Mean nearest-neighbour distance and band gap of crystals of space group P31m that contain oxygen

We ran PBEsol calculations in VASP for 10 crystals of space group P31m that contain oxygen, and the table gives their mean nearest-neighbour distance and band gap. The mean atomic mass needs no calculation, since the formula already fixes it. Band gaps from PBEsol generally fall below measured band gaps.

| crystal | mean nearest-neighbour distance (Å) | band gap (eV) | mean atomic mass (u) |
|---|---|---|---|
| Cs3As5O9 | 1.9745 | 3.0 | 53.96 |
| Mg2Zn3CdO6 | 1.9819 | 1.2 | 37.76 |
| Mg2Zn9SnO12 | 1.9860 | 0.4 | 39.49 |
| Mg3Zn2CdO6 | 1.9915 | 1.3 | 34.34 |
| MgZn3Cd2O6 | 1.9957 | 0.6 | 45.10 |
| Lu2Y3AlO9 | 2.0549 | 4.3 | 52.51 |
| Cd5CuO6 | 2.0886 | 0.0 | 60.13 |
| ZnCd5O6 | 2.0990 | 0.0 | 60.29 |
| Zn6Te5O | 2.3479 | 0.0 | 87.19 |
| Na6Te5O | 2.6729 | 0.0 | 65.99 |

The band gap and the mean nearest-neighbour distance tend to move in opposite directions: a larger band gap usually comes with a smaller mean nearest-neighbour distance. An exception appears with Lu2Y3AlO9 (band gap 4.3 eV, mean nearest-neighbour distance 2.0549 Å) and Mg2Zn3CdO6 (band gap 1.2 eV, mean nearest-neighbour distance 1.9819 Å): the crystal with the larger band gap, Lu2Y3AlO9, has the larger mean nearest-neighbour distance.